Computed volume per atom and lattice parameter c for crystals of the NiAs type that contain arsenic

The table below gives the volume per atom and lattice parameter c of 13 crystals of the NiAs type that contain arsenic. All values were obtained from PBEsol calculations carried out in VASP.

| crystal | volume per atom (Å³) | c (Å) |
|---|---|---|
| NiAs | 13.905 | 4.952 |
| VAs | 14.651 | 6.536 |
| MnAs | 14.781 | 5.349 |
| MoAs | 15.842 | 6.712 |
| RhAs | 15.880 | 5.430 |
| LiAs | 16.059 | 4.767 |
| PtAs | 17.575 | 5.400 |
| GaAs | 18.878 | 6.359 |
| AgAs | 19.388 | 5.481 |
| ScAs | 20.505 | 6.548 |
| InAs | 22.944 | 6.782 |
| BiAs | 26.672 | 7.383 |
| LaAs | 29.470 | 7.506 |

LaAs shows the largest volume per atom (29.470 Å³) and NiAs the smallest (13.905 Å³). In general, the lattice parameter c tends to be larger where the volume per atom is larger. LiAs and VAs depart from this pattern: with 16.059 Å³ against 14.651 Å³, LiAs has the larger volume per atom, yet its lattice parameter c of 4.767 Å is smaller than the 6.536 Å found for VAs. With volumes per atom of 15.842 Å³ and 16.059 Å³, MoAs and LiAs are nearly matched, but the lattice parameter c of MoAs is 6.712 Å and that of LiAs is 4.767 Å.